### Table of maximum atomic spin moment and maximum gap near the Fermi level for point defects in crystals that contain nitrogen

Below are the maximum atomic spin moment and maximum gap near the Fermi level of 11 point defects in crystals that contain nitrogen. The calculations used r2SCAN as implemented in VASP 6.6.1. All structures had been relaxed beforehand with PBEsol.

| crystal | crystal structure | defect | max. spin moment of an atom (μB) | max. gap near the Fermi level (eV) |
|---|---|---|---|---|
| AlN | Cmc2_1 | 12.5% Cd, +3% biaxial strain in the (10-10) plane | 0.224 | 2.9 |
| YScGa4N6 | Cm | 25% Zn | 0.236 | 2.7 |
| LiH2N | I-4 | Li vacancy (13-fold site), cell of 31 atoms | 0.338 | 2.9 |
| Si5GeN8 | Pm | 12.5% C | 0.381 | 2.4 |
| Sr2NCl | R-3m | Sr vacancy, +1% biaxial strain in the (0001) plane, cell of 27 atoms | 0.421 | 1.8 |
| GaAlN2 | Cm | Ga vacancy (site 2 of 3), cell of 35 atoms | 0.466 | 2.1 |
| Sc2GaN3 | P3m1 | Sc vacancy (site 2 of 4), cell of 35 atoms | 0.484 | 1.5 |
| AlGaInN3 | Imm2 | In vacancy, cell of 29 atoms | 0.511 | 0.6 |
| Si3Ge3N8 | Pm | Ge vacancy (site 1 of 3), cell of 27 atoms | 0.658 | 2.5 |
| SiGe5N8 | Pm | Ge vacancy (site 4 of 5), cell of 27 atoms | 0.665 | 1.5 |
| La3Al3N2O6 | Cm | Al vacancy (4-fold site), cell of 27 atoms | 0.817 | 1.5 |

Compared pair by pair, the crystal whose maximum gap near the Fermi level is larger usually has the smaller maximum atomic spin moment. The Ge vacancy in Si3Ge3N8 and the Sr vacancy in Sr2NCl go against this tendency. The Ge vacancy in Si3Ge3N8 has the larger maximum gap near the Fermi level (2.5 eV against 1.8 eV), yet its maximum atomic spin moment is larger: 0.658 μB against 0.421 μB.